Here we look at 19 point defects in crystals that contain silicon. Their change in volume per atom and distance to the site's neighbours were calculated with PBE, using CP2K, and are collected in the table.

```
crystal,crystal structure,defect,change in volume (%),mean distance to neighbours (Å)
SnGeSiC,P3m1,25% B,1.06,1.9781
Si7Ge,P-43m,"B-doped, cell of 64 atoms",-1.68,2.0808
SiSnC2,I-42d,"Pb-doped, cell of 32 atoms",0.71,2.2683
Cd4SiSnO8,F-43m,12.5% In,0.70,2.2750
Si9GeC2,P3m1,2.78% As,0.25,2.3952
Si3GeSn2,P3m1,12.5% P,-3.28,2.3980
Si7C,P-4m2,"P-doped, cell of 32 atoms",3.17,2.4005
SiGe3,Cm,"Al-doped, cell of 24 atoms",0.50,2.4600
Si3C,P-4m2,3.33% Sb,1.63,2.4843
Ta5Si3,I4/mcm,10% Nb,0.18,2.5665
NbV2WSi8,Pmmm,"Mn-doped, cell of 24 atoms",-1.26,2.5679
SiSn,R-3m,7.14% Al,-2.04,2.5765
SiGe5Sn2,P3m1,20% Ga,-0.03,2.5798
RuSi,CsCl type,12.5% Pd,1.50,2.5891
WSi2,I4/mmm,20% Ti,0.66,2.6245
HfSiS,P4/nmm,"Ti-doped, −1% biaxial strain in the (001) plane, cell of 24 atoms",-0.59,2.6745
Ni8Si3Ge,Pm,6.25% Au,3.20,2.6775
PtSi,Pnma,25% Ge,2.72,2.6956
PdPtSi2,Pmc2_1,"12.5% As, +2.4% biaxial strain in the (010) plane",1.42,2.7092
```

The largest change in volume per atom in the table is that of Ni8Si3Ge with 6.25% Au, at 3.20 %. At the other end stands Si3GeSn2 with 12.5% P, with -3.28 %. The change in volume per atom does not follow the distance to the site's neighbours in any clear way for these crystals. The distance to the site's neighbours is 2.6745 Å for Ti-doped HfSiS and 2.6775 Å for Ni8Si3Ge with 6.25% Au, nearly the same. The change in volume per atom, however, is -0.59 % for the first and 3.20 % for the second.